**Table of calculated effective electron mass, minimum direct gap, volume per atom and formation energy: crystals that contain titanium**

This memo collects calculated effective electron mass, minimum direct gap, volume per atom and formation energy for 14 crystals that contain titanium. The calculations were run with LAK in VASP.

| crystal | structure | electron mass (mₑ) | minimum direct gap (eV) | volume per atom (Å³) | formation energy (eV/atom) |
|---|---|---|---|---|---|
| TiSiC2 | P3m1 | 0.79 | 1.361 | 11.947 | -0.2186 |
| HfTi2SiC4 | P3m1 | 0.74 | 1.359 | 13.353 | -0.2869 |
| TiAlAu | half-Heusler | 0.86 | 1.143 | 19.094 | -0.4178 |
| SrTiBi2O6 | R32 | 1.01 | 0.995 | 16.855 | -2.0964 |
| TiSnPb2O6 | R3m | 1.19 | 3.276 | 13.345 | -2.2074 |
| HfTi2Pb3O9 | P4mm | 0.96 | 2.840 | 13.676 | -2.7582 |
| BaTiO3 | P3m1 | 1.73 | 2.361 | 14.212 | -2.8725 |
| SrTiAl2O6 | R32 | 1.29 | 2.193 | 10.264 | -3.0965 |
| KScTi2O6 | Amm2 | 1.90 | 3.415 | 12.099 | -3.2231 |
| LiLaHfTiO6 | F-43m | 0.71 | 3.061 | 12.745 | -3.4227 |
| NaLaHfTiO6 | F-43m | 0.71 | 3.048 | 12.818 | -3.4676 |
| KLaHfTiO6 | F-43m | 0.72 | 2.990 | 13.056 | -3.4973 |
| Hf2TiSiO8 | I-4m2 | 1.80 | 4.184 | 11.575 | -3.5452 |
| BaSrHfTiO6 | F-43m | 0.76 | 3.012 | 13.536 | -3.6086 |

At the upper end of the formation energy values is TiSiC2, with -0.2186 eV/atom. At the lower end is BaSrHfTiO6, with -3.6086 eV/atom. The minimum direct gap and the formation energy mostly move in opposite directions. A crystal with a larger minimum direct gap usually has a lower formation energy.

Comparing TiSnPb2O6 with KLaHfTiO6 shows an exception. The minimum direct gap of TiSnPb2O6 is larger (3.276 eV against 2.990 eV), while its formation energy is higher (-2.2074 eV/atom against -3.4973 eV/atom). The series LiLaHfTiO6 -3.4227 eV/atom, NaLaHfTiO6 -3.4676 eV/atom, KLaHfTiO6 -3.4973 eV/atom replaces one element by the next one down its group. The formation energy decreases at every step.